Using UPET 0.3.1 with PET-OMat-S, I calculated the Young's modulus, Debye temperature and maximum zone-centre phonon frequency without LO shift of 10 crystals that contain hafnium, as listed below.

| crystal | structure | Young's modulus (GPa) | elastic Debye temperature (K) | max. phonon at Γ, no LO shift (cm⁻¹) |
|---|---|---|---|---|
| MgHfAs2 | I-42d | 39.82 | 184 | 241 |
| BaHfAl4Au4 | P4mm | 57.97 | 180 | 389 |
| HfTaGa4 | Pmmm | 138.15 | 295 | 242 |
| HfNbW2Si4 | Pmm2 | 161.60 | 330 | 409 |
| HfGeO4 | Pmn2_1 | 283.44 | 561 | 781 |
| HfW5N6 | C2/m | 298.24 | 416 | 659 |
| HfTiNb2N4 | P2/m | 305.09 | 542 | 563 |
| ZrHfN2 | I4_1/amd | 337.73 | 519 | 487 |
| Hf2SiN3 | C2/m | 361.16 | 542 | 665 |
| HfNbN2 | P-3m1 | 388.39 | 550 | 648 |

There was a general tendency for a higher Young's modulus to go with a higher Debye temperature. One exception was ZrHfN2: its Young's modulus was higher than that of HfGeO4 (337.73 GPa against 283.44 GPa), yet its Debye temperature was lower (519 K against 561 K). The lowest Young's modulus belonged to MgHfAs2 (39.82 GPa) and the highest Young's modulus to HfNbN2 (388.39 GPa).